Below are 8 crystals that contain mercury. For each, volume per atom and formation energy were calculated with PBE, using SIESTA 5.4.2.

```
crystal	structure	volume per atom (Å³)	formation energy (eV/atom)
Hg3Te2S	I-4m2	33.27	-0.2343
CdHg5Se6	Pm	31.28	-0.3492
HgPb2Se3	P-3m1	28.32	-0.2319
Hg6Te5Se	P-3m1	28.01	-0.1697
ZnHgSe2	P3m1	27.89	-0.4505
HgS	P6_3mc	27.15	-0.3340
RbCdHg3As3	Pmm2	26.86	-0.1523
MnHgSeS	P3m1	25.89	-0.4507
```

RbCdHg3As3 has the highest formation energy in the table, -0.1523 eV/atom. The lowest formation energy belongs to MnHgSeS, with -0.4507 eV/atom. The formation energy and the volume per atom show no clear relation in this table.